**Outward shift of the neighbours, density of states near the Fermi level and maximum shift of a host atom across rhodium vacancies**

We calculate the outward shift of the neighbours, density of states near the Fermi level and maximum shift of a host atom of 11 rhodium vacancies with PBEsol, using VASP 6.6.1, and collect the results below.

\begin{tabular}{lrrrrr}
\hline
crystal & crystal structure & defect & mean outward shift of neighbours (Å) & DOS within 0.4 eV of the Fermi level (states/eV per atom) & max. shift of a host atom (Å) \\
\hline
Al3Rh & Cu3Au type & Rh vacancy, cell of 31 atoms & -0.01 & 0.3 & 0.02 \\
Rh2P & antifluorite & Rh vacancy, cell of 23 atoms & 0.02 & 0.4 & 0.08 \\
LiAl2Rh & Heusler & Rh vacancy, cell of 31 atoms & 0.04 & 0.4 & 0.04 \\
LaRhSi3 & I4mm & Rh vacancy, cell of 24 atoms & -0.09 & 0.4 & 0.18 \\
Ga2RhRu & Heusler & Rh vacancy, cell of 31 atoms & -0.05 & 0.4 & 0.05 \\
Al3NiPtRh & P4mm & Rh vacancy, cell of 23 atoms & -0.06 & 0.4 & 0.07 \\
RhO2 & P4\_2/mnm & Rh vacancy, cell of 23 atoms & 0.07 & 0.7 & 0.10 \\
YRh2 & cubic Laves & Rh vacancy, cell of 23 atoms & 0.00 & 0.7 & 0.03 \\
TaCo2Rh & P4/mmm & Rh vacancy, cell of 31 atoms & -0.04 & 1.0 & 0.09 \\
Rh & fcc & Rh vacancy, cell of 26 atoms & -0.03 & 1.4 & 0.03 \\
PtRh & R-3m & Rh vacancy, cell of 31 atoms & -0.02 & 1.6 & 0.06 \\
\hline
\end{tabular}

In this set the maximum shift of a host atom does not follow the outward shift of the neighbours in any clear way. The outward shift of the neighbours ranges from -0.09 Å for the Rh vacancy in LaRhSi3 up to 0.07 Å for the Rh vacancy in RhO2.